### Calculated substitution energy and gap between filled and empty levels of beryllium-doped crystals

The table below lists the substitution energy and gap between filled and empty levels of 14 beryllium-doped crystals, all calculated with PBEsol in the unnamed code.

```
crystal    crystal structure                      defect  substitution energy (eV)  gap between filled and empty levels (eV)
BaSi2                   Pnma  Be-doped, cell of 24 atoms                     1.938                                     0.071
SiO2                P4_2/mnm  Be-doped, cell of 48 atoms                     5.157                                     0.000
Mg2CdSeS2             Cmc2_1  Be-doped, cell of 36 atoms                     1.084                                     2.257
PbSe               rock salt  Be-doped, cell of 32 atoms                     0.557                                     0.274
MgO2                    Pa-3  Be-doped, cell of 48 atoms                     1.412                                     3.919
GaBO3                   R-3c  Be-doped, cell of 40 atoms                     2.596                                     0.000
ZnTe             zinc blende  Be-doped, cell of 32 atoms                     0.186                                     1.366
GaCuSe2                I-42d  Be-doped, cell of 40 atoms                    −0.008                                     0.000
GaAs                    Pa-3  Be-doped, cell of 64 atoms                     0.354                                     0.000
InCuSe2                I-42d  Be-doped, cell of 32 atoms                    −0.005                                     0.000
SiC                   P6_3mc  Be-doped, cell of 48 atoms                     3.706                                     0.000
MgGeP2                 I-42d  Be-doped, cell of 40 atoms                     0.651                                     1.314
LiZrAlPd               F-43m  Be-doped, cell of 32 atoms                     0.699                                     0.000
LiO                 P6_3/mmc  Be-doped, cell of 32 atoms                    −1.026                                     0.234
```

- Of the crystals in the table, Be-doped SiO2 has the highest substitution energy, 5.157 eV, and Be-doped LiO the lowest, −1.026 eV.
- Knowing the gap between filled and empty levels of a crystal here tells us little about its substitution energy.
- Splitting the table helps: the 3 crystals that contain silicon average 3.600 eV in substitution energy, while the others average 0.591 eV.

The defect energies assume that atoms are exchanged with the pure elements, and the defects carry no charge.